Results for crystals of two elements: density, longitudinal speed of sound and elastic constant C12

For 15 crystals of two elements, the density, longitudinal speed of sound and elastic constant C12 were calculated with HSE06 using the unnamed code, and the results are given below.

| crystal | density (g/cm³) | longitudinal speed of sound (km/s) | C12 (GPa) |
|---|---|---|---|
| SiO2 (I-42d) | 2.2 | 5.661 | −45 |
| GeO2 (I-42d) | 3.5 | 4.004 | −9 |
| Rb2O (antifluorite) | 4.0 | 3.119 | 9 |
| Zn2Ge (antifluorite) | 6.2 | 4.074 | 56 |
| BaO (NiAs type) | 6.2 | 4.261 | 65 |
| NbGe2 (P6_222) | 8.3 | 6.311 | 76 |
| CuAg (WC type) | 9.4 | 3.933 | 94 |
| Ti3N2 (R-3m) | 5.2 | 9.278 | 97 |
| Cu7Ge (Fm-3m) | 8.7 | 4.787 | 109 |
| ScN (zinc blende) | 3.4 | 8.031 | 135 |
| VMo3 (Fm-3m) | 9.5 | 6.656 | 159 |
| TiPd7 (Fm-3m) | 11.1 | 4.955 | 162 |
| TaV2 (cubic Laves) | 10.6 | 4.695 | 199 |
| Ir3Ge (I4/mcm) | 19.1 | 5.142 | 228 |
| VRu3 (Cu3Au type) | 11.1 | 6.989 | 242 |

At 242 GPa, VRu3 showed the highest elastic constant C12 of the table. SiO2 showed the lowest elastic constant C12, at −45 GPa. As a tendency, the elastic constant C12 was higher for crystals with a higher density. Zn2Ge was an exception when compared with ScN. Its density was higher, 6.2 g/cm³ against 3.4 g/cm³, and yet its elastic constant C12 was lower, 56 GPa against 135 GPa.